## Computed density of states near the Fermi level and change in volume per atom across point defects in crystals that contain germanium

Calculations with PBE+D3 in CP2K 2026.2 provided the density of states near the Fermi level and change in volume per atom of 6 point defects in crystals that contain germanium, which are summarized in the table below.

| crystal | crystal structure | defect | DOS within 0.4 eV of the Fermi level (states/eV per atom) | change in volume (%) |
|---|---|---|---|---|
| Ge2Se3S | P3m1 | Sb-doped, cell of 24 atoms | 0.4 | 3.50 |
| MgGePb2N4 | I-4 | Ag-doped, cell of 32 atoms | 0.3 | 1.15 |
| GePb3C2 | P3m1 | 25% B | 0.2 | -0.25 |
| Si3GeC2 | I-4m2 | Bi-doped, cell of 30 atoms | 0.2 | 5.43 |
| Ge2SnPb | Pmm2 | 12.5% In | 0.2 | -0.50 |
| Si3Ge4Sn2C | Imm2 | 12.5% Bi | 0.1 | 3.88 |

The change in volume per atom does not follow the density of states near the Fermi level in any evident way for this set of crystals.